**Point defects in crystals that contain indium, computed change in volume per atom and distance to the site's neighbours**

Calculations with SevenNet-0 in SevenNet 0.13.0 gave change in volume per atom and distance to the site's neighbours for 13 point defects in crystals that contain indium. The results are listed below.

```json
[
  {"crystal": "InN", "crystal structure": "rock salt", "defect": "12.5% Si", "change in volume (%)": 10.4, "mean distance to neighbours (Å)": 2.5486},
  {"crystal": "AlGaInN3", "crystal structure": "P3m1", "defect": "Cd-doped, cell of 24 atoms", "change in volume (%)": 4.3, "mean distance to neighbours (Å)": 2.2223},
  {"crystal": "Sc2GaInO6", "crystal structure": "R3", "defect": "Cd-doped, cell of 40 atoms", "change in volume (%)": 3.0, "mean distance to neighbours (Å)": 2.2936},
  {"crystal": "MgIn3Pt2", "crystal structure": "R3m", "defect": "Au-doped, cell of 24 atoms", "change in volume (%)": 1.1, "mean distance to neighbours (Å)": 2.8643},
  {"crystal": "YScIn2N4", "crystal structure": "Pm", "defect": "12.5% C", "change in volume (%)": 0.5, "mean distance to neighbours (Å)": 2.3581},
  {"crystal": "YAlIn2O6", "crystal structure": "R3", "defect": "25% Ce", "change in volume (%)": 0.5, "mean distance to neighbours (Å)": 2.3277},
  {"crystal": "ScAlIn2N4", "crystal structure": "P2/m", "defect": "Cd-doped, −1% biaxial strain in the (001) plane, cell of 32 atoms", "change in volume (%)": 0.2, "mean distance to neighbours (Å)": 2.3498},
  {"crystal": "Al2Ga2InAs5", "crystal structure": "R3m", "defect": "Si-doped, cell of 30 atoms", "change in volume (%)": -0.3, "mean distance to neighbours (Å)": 2.4543},
  {"crystal": "GaIn2SbAs2", "crystal structure": "P3m1", "defect": "Si-doped, cell of 24 atoms", "change in volume (%)": -0.4, "mean distance to neighbours (Å)": 2.6006},
  {"crystal": "InAgS2", "crystal structure": "I-42d", "defect": "Pt-doped, cell of 32 atoms", "change in volume (%)": -0.9, "mean distance to neighbours (Å)": 2.3978},
  {"crystal": "Al2InP3", "crystal structure": "I-4m2", "defect": "Ge-doped, cell of 30 atoms", "change in volume (%)": -1.3, "mean distance to neighbours (Å)": 2.4207},
  {"crystal": "AlIn3SbAsP2", "crystal structure": "Pm", "defect": "16.7% Zn", "change in volume (%)": -3.7, "mean distance to neighbours (Å)": 2.5343},
  {"crystal": "GaInSbAs", "crystal structure": "R3m", "defect": "C-doped, cell of 28 atoms", "change in volume (%)": -3.8, "mean distance to neighbours (Å)": 2.1116}
]
```

Here the distance to the site's neighbours says little about the change in volume per atom. No clear trend is seen. For InN with 12.5% Si and AlIn3SbAsP2 with 16.7% Zn, the distance to the site's neighbours is close: 2.5486 Å and 2.5343 Å. The change in volume per atom, however, is 10.4 % for InN with 12.5% Si and -3.7 % for AlIn3SbAsP2 with 16.7% Zn.